# Minimum direct gaps in a set of crystals that contain germanium

The table below lists minimum direct gaps for 12 crystals that contain germanium, calculated with GLLB-SC in GPAW. Before these calculations, all structures were relaxed with LDA. The mean atomic mass is fixed by the formula and is not an output of the calculations. The calculations do not establish that each of these crystals can be made. Some of them are, for now, only on paper.

| crystal | mean atomic mass (u) | minimum direct gap (eV) |
|---|---|---|
| Ge5Te4S (Cm) | 90.6 | 0.647 |
| SiGe (Cm) | 50.4 | 0.695 |
| Ge2TeS (Cm) | 76.2 | 0.743 |
| Sc2GeTe3Se (Imm2) | 89.2 | 0.743 |
| SiGe (P3m1) | 50.4 | 0.918 |
| ZnAg2GeS4 (I-4) | 60.2 | 2.041 |
| TiGeO4 (Pmn2_1) | 30.7 | 3.698 |
| Ge3N4 (P6_3/m) | 39.1 | 3.958 |
| Ge3N4 (P31c) | 39.1 | 4.101 |
| Ge2SiN4 (Pm) | 32.8 | 4.996 |
| GeO2 (Fd-3m) | 34.9 | 5.834 |
| Mg2TiGeO6 (R3) | 26.5 | 5.870 |

Of all entries, Mg2TiGeO6 shows the largest minimum direct gap (5.870 eV) and Ge5Te4S the smallest (0.647 eV). There is a tendency for the mean atomic mass to go down as the minimum direct gap goes up, with some exceptions. The tendency does not hold for Ge3N4 (P31c) and TiGeO4. Although Ge3N4 (P31c) has the larger minimum direct gap, 4.101 eV compared with 3.698 eV, its mean atomic mass of 39.1 u is higher than the 30.7 u of TiGeO4. For the 3 entries that contain oxygen, the mean minimum direct gap is 5.134 eV. The remaining entries give 2.094 eV.